# Table of minimum optical phonon frequency, density and maximum zone-centre phonon frequency without LO shift for crystals that contain zinc

The table below lists the minimum optical phonon frequency, density and maximum zone-centre phonon frequency without LO shift of 9 crystals that contain zinc, all calculated with PET-OMat-S+D3(BJ) in UPET 0.3.1.

\begin{tabular}{lrrrr}
\hline
crystal & structure & min. optical phonon at Γ (cm⁻¹) & density (g/cm³) & max. phonon at Γ, no LO shift (cm⁻¹) \\
\hline
Zn3Cd3Te4S2 & Pm & 20 & 5.461 & 291.4 \\
Zn3HgTe4 & P3m1 & 22 & 6.306 & 193.2 \\
ZnCd6S7 & I-4m2 & 33 & 4.707 & 296.9 \\
ZnSnSe2 & R3m & 37 & 5.287 & 238.3 \\
Zn4TeS3 & P-4m2 & 48 & 4.691 & 314.2 \\
MgZn2SeS2 & P3m1 & 50 & 3.846 & 361.2 \\
ZnPbP2 & I-42d & 56 & 5.887 & 343.8 \\
Zn2NCl & R3m & 67 & 4.513 & 580.6 \\
MgZnO2 & Pmc2\_1 & 98 & 4.206 & 554.2 \\
\hline
\end{tabular}

Moving to entries with a higher maximum zone-centre phonon frequency without LO shift, one usually finds that the density is lower. One deviation concerns ZnPbP2 and ZnCd6S7, where the maximum zone-centre phonon frequency without LO shift is higher for ZnPbP2 (343.8 cm⁻¹, compared with 296.9 cm⁻¹ for ZnCd6S7) but the density of ZnPbP2 (5.887 g/cm³) is higher than that of ZnCd6S7 (4.707 g/cm³).